### Single layers that contain bromine, calculated electron affinity, band gap and ionisation energy

The table below lists the electron affinity, band gap and ionisation energy of 14 single layers that contain bromine, calculated at the HSE06@PBE level with GPAW. Before these calculations, all structures had been relaxed using r2SCAN.

```
crystal	electron affinity (eV)	band gap (eV)	ionisation energy (eV)
MgGeBr6	5.203	2.73	7.937
CdGeBr6	5.156	2.62	7.778
ZnGeBr6	5.143	2.63	7.773
HgGeBr6	5.128	2.49	7.616
BiBrO	4.582	3.35	7.931
HgBr2	4.527	3.28	7.807
PbBr2	4.019	3.54	7.564
InBr3	4.003	4.15	8.156
BiBr3	3.990	3.78	7.770
CdPb2Br6	3.635	3.86	7.491
NbS2Br2	3.418	2.56	5.978
ZrBr2	3.339	1.14	4.477
Cd2PbBr6	3.303	4.23	7.535
Mg2Br3Cl	2.772	4.76	7.534
```

The highest ionisation energy belongs to InBr3 (8.156 eV) and the lowest to ZrBr2 (4.477 eV). There is a general tendency for the ionisation energy to be higher where the electron affinity is larger.

This does not hold for every pair. ZnGeBr6 has the larger electron affinity (5.143 eV against 4.003 eV for InBr3), yet its ionisation energy is lower: 7.773 eV against 8.156 eV. Although the electron affinity of ZrBr2 (3.339 eV) is close to that of Cd2PbBr6 (3.303 eV), their ionisation energies differ markedly: 4.477 eV against 7.535 eV.